A table of gap between filled and empty levels and maximum atomic spin moment for point defects in crystals that contain molybdenum

Each row of the table below is one of 12 point defects in crystals that contain molybdenum. The columns give the gap between filled and empty levels and maximum atomic spin moment, which we calculated with r2SCAN in VASP.

| crystal | crystal structure | defect | gap between filled and empty levels (eV) | max. spin moment of an atom (μB) |
|---|---|---|---|---|
| MoS2 | – | 7.14% I, sheet | 0.00 | 0.312 |
| MoSeS | – | 25% Cl, sheet | 0.00 | 0.383 |
| Ba2MnMoO6 | Fm-3m | Ba vacancy, cell of 29 atoms | 0.00 | 4.229 |
| MnMoO4 | P2/c | Mo vacancy, cell of 23 atoms | 0.00 | 3.307 |
| Na2MoO4 | spinel | Nb-doped, cell of 56 atoms | 0.00 | 0.199 |
| Zn3MoN4 | Pmn2_1 | O-doped, cell of 32 atoms | 0.10 | 0.650 |
| MoSe2 | – | 14.3% V, sheet | 0.18 | 0.632 |
| W2Mo2Se3S5 | – | 11.1% I, sheet | 0.53 | 0.701 |
| ZnMoO4 | P2/c | Cu-doped, cell of 24 atoms | 0.56 | 0.687 |
| MoBiF6 | R-3 | Bi vacancy, cell of 31 atoms | 0.65 | 2.584 |
| MoPO5 | P4/n | O vacancy (1-fold site), cell of 27 atoms | 0.77 | 2.222 |
| Ba3MoO6 | C2/m | P-doped, cell of 30 atoms | 1.12 | 0.326 |

In this set of crystals, the maximum atomic spin moment told us little about the gap between filled and empty levels. We saw no clear pattern between them. Of all the crystals, the Ba vacancy in Ba2MnMoO6 had the largest maximum atomic spin moment (4.229 μB), while Nb-doped Na2MoO4 had the smallest (0.199 μB).